# Minimum direct gap and ionisation energy of sheets that contain tellurium

This section reports calculated minimum direct gap and ionisation energy for 9 sheets that contain tellurium. All values come from r2SCAN+rVV10 calculations carried out in VASP 6.6.1. The geometries used here are not relaxed with the same method as the properties. They come from an earlier relaxation with PBEsol.

| crystal | minimum direct gap (eV) | ionisation energy (eV) |
|---|---|---|
| InTe | 2.0 | 5.230 |
| Sn2TeSe | 0.8 | 4.085 |
| BiSb3Te6 | 1.1 | 5.181 |
| GaTe | 2.4 | 5.563 |
| Bi3SbTe6 | 1.3 | 5.408 |
| ZnTe | 1.3 | 5.325 |
| GeTe | 0.8 | 4.052 |
| WMoTe4 | 1.3 | 4.945 |
| MoTeSe | 1.5 | 5.174 |

There is a general tendency for the minimum direct gap to be larger where the ionisation energy is higher, although the pattern is not strict. BiSb3Te6 and WMoTe4 illustrate an exception: the ionisation energy of BiSb3Te6 (5.181 eV) is higher than that of WMoTe4 (4.945 eV), but the minimum direct gap of BiSb3Te6 (1.1 eV) is smaller than that of WMoTe4 (1.3 eV). Although the ionisation energy of InTe (5.230 eV) is close to that of BiSb3Te6 (5.181 eV), their minimum direct gaps differ markedly: 2.0 eV against 1.1 eV.